Calculated band gaps for crystals that contain oxygen

We calculated the band gaps of 18 crystals that contain oxygen. The method was r2SCAN. The program was VASP 6.6.1. The results are collected in the table below. All structures had been relaxed in advance. That relaxation used PBE, a different method. The average atomic mass is given for reference. It follows from the formula of each crystal.

```
crystal	structure	band gap (eV)	mean atomic mass (u)
NaLiSO4	P6_3	5.462	18.0
Mg4NbAlO8	I-4	4.112	24.7
Li2TaNbO6	C2/m	4.071	38.4
Si3SnO8	Fmm2	3.992	27.6
LiYZr2O6	Amm2	3.991	37.4
Ba2CaZrHf2O9	Amm2	3.957	60.5
Ga2SiGeO7	Cm	3.121	32.0
GaHO2	P2_13	2.983	25.7
LaAl2BiO6	I-42m	2.946	49.8
SrLi2Ta2O7	I4/mmm	2.649	47.9
Zn2Al2O5	P6_3/mmc	2.535	29.4
KBiO3	R-3	1.470	59.2
Co2PbAs2H2O10	C2/m	1.159	37.5
SiTeO4	Cmmm	0.525	36.6
BaSrRuSnO6	I-4	0.218	54.1
TaPb2BiO6	P4/mmm	0.000	90.0
CrBiPO	P4/nmm	0.000	77.0
WMoO4	Pc	0.000	57.3
```

There is a tendency in the table. Crystals with a higher mean atomic mass generally show a smaller band gap. It holds for most crystals, but not necessarily for all. Here is one exception. The mean atomic mass of Ba2CaZrHf2O9 is 60.5 u, and that of SiTeO4 is 36.6 u. So Ba2CaZrHf2O9 has the higher mean atomic mass. But the band gap of Ba2CaZrHf2O9 is larger: 3.957 eV, compared with 0.525 eV for SiTeO4. Li2TaNbO6 and GaHO2 give a further exception. Look first at the mean atomic mass. Li2TaNbO6 has 38.4 u, and GaHO2 has 25.7 u. Now look at the band gap. Li2TaNbO6 has 4.071 eV, and GaHO2 has 2.983 eV. So the band gap of Li2TaNbO6 is larger, even though its mean atomic mass is higher.